Crystals of four elements compared by formation energy, band gap and mean nearest-neighbour distance

Calculations with r2SCAN in VASP gave the formation energy, band gap and mean nearest-neighbour distance of the 8 crystals of four elements in this table.

<table>
<tr><th>crystal</th><th>structure</th><th>formation energy (eV/atom)</th><th>band gap (eV)</th><th>mean nearest-neighbour distance (Å)</th></tr>
<tr><td>Ba3ZrTi2O9</td><td>Pmm2</td><td>-3.511</td><td>2.6</td><td>2.124</td></tr>
<tr><td>Sc2AlAg3O6</td><td>C2/m</td><td>-2.403</td><td>2.3</td><td>2.000</td></tr>
<tr><td>NaScSn2O6</td><td>P4/mmm</td><td>-2.040</td><td>2.3</td><td>2.145</td></tr>
<tr><td>Zr2Hf2CN2</td><td>P2</td><td>-1.467</td><td>0.0</td><td>2.239</td></tr>
<tr><td>BaSrCuP2</td><td>Cmc2_1</td><td>-0.922</td><td>0.0</td><td>2.638</td></tr>
<tr><td>ScIn2BN4</td><td>P3m1</td><td>-0.419</td><td>0.9</td><td>1.927</td></tr>
<tr><td>SnBiSbTe4</td><td>C2/m</td><td>-0.055</td><td>0.0</td><td>2.992</td></tr>
<tr><td>CdGe2SnN4</td><td>Cm</td><td>0.080</td><td>0.5</td><td>1.932</td></tr>
</table>

The formation energy ranges from -3.511 eV/atom for Ba3ZrTi2O9 to 0.080 eV/atom for CdGe2SnN4. Crystals with a larger band gap mostly have a lower formation energy. ScIn2BN4 and Zr2Hf2CN2 go against it. Although the band gap of ScIn2BN4 (0.9 eV) is larger than that of Zr2Hf2CN2 (0.0 eV), its formation energy (-0.419 eV/atom) is higher than the -1.467 eV/atom of Zr2Hf2CN2. The 3 crystals that contain oxygen have a mean formation energy of -2.651 eV/atom, the others one of -0.557 eV/atom.